## Computed elastic constant C44 and formation energy for crystals of three elements

Below: elastic constant C44 and formation energy for 14 crystals of three elements, as calculated with MACE-MPA-0 in MACE 0.3.16.

```
crystal           structure  C44 (GPa)  formation energy (eV/atom)
Mg3ZnO4               Pm-3m        120                       -2.49
NbSi6C7                 R3m        109                       -0.18
ZrMoSi                P-62m        103                       -0.74
Fe2Pd3Pt2            I4/mmm         94                       -0.10
CaTiO3     cubic perovskite         93                       -3.23
Co2NiRh                R-3m         93                        0.08
TiAlRu2             Heusler         84                       -0.78
Ni2MoSn             Heusler         76                        0.12
Al3BiO6                  R3         70                       -2.59
Mg2NiAu              P4/mmm         60                       -0.35
La2SeO2               P-3m1         51                       -3.24
AlGa4As5                I-4         47                       -0.38
Cs2IBr               P4/mmm          3                       -1.76
ZnGeSe3                 R-3          2                       -0.26
```

The formation energy and the elastic constant C44 did not follow each other in any clear way here. Mean formation energy: -2.89 eV/atom for the 4 crystals that contain oxygen, -0.43 eV/atom for the others. The highest formation energy in the table was found for Ni2MoSn, at 0.12 eV/atom. The lowest formation energy was that of La2SeO2, at -3.24 eV/atom.